Crystals that contain oxygen: density and minimum direct gap

The density and minimum direct gap below were calculated for 9 crystals that contain oxygen with r2SCAN, using VASP. Mean atomic mass comes from the formula, not from the calculations.

| crystal | structure | density (g/cm³) | mean atomic mass (u) | minimum direct gap (eV) |
|---|---|---|---|---|
| CsKHfH6O6 | R3 | 4.29 | 30 | 5.61 |
| YScSi2O7 | C2 | 3.74 | 27 | 5.49 |
| ZrSiO4 | F-43m | 2.17 | 31 | 5.44 |
| TiSiO4 | F-43m | 1.89 | 23 | 4.77 |
| Ba2ZrTiO6 | Pmm2 | 6.05 | 51 | 3.16 |
| Lu3GeN3O2 | Fmm2 | 10.35 | 75 | 3.10 |
| MgIn2O4 | spinel | 5.89 | 45 | 2.58 |
| La2TiSnO6 | R-3 | 6.21 | 54 | 1.39 |
| YCuSO | Pmm2 | 4.87 | 50 | 0.61 |

By and large, the crystals with the higher mean atomic mass are those with the smaller minimum direct gap. Compare Lu3GeN3O2 with YCuSO. With 75 u, Lu3GeN3O2 has the higher mean atomic mass (against 50 u), yet its minimum direct gap of 3.10 eV is larger than the 0.61 eV of YCuSO. For the 3 crystals that contain silicon, the mean minimum direct gap comes to 5.23 eV. The remaining crystals give 2.74 eV. The largest minimum direct gap belongs to CsKHfH6O6 (5.61 eV), the smallest to YCuSO (0.61 eV). Mean atomic mass barely separates Ba2ZrTiO6 from YCuSO (51 u, 50 u). Minimum direct gap does: 3.16 eV against 0.61 eV.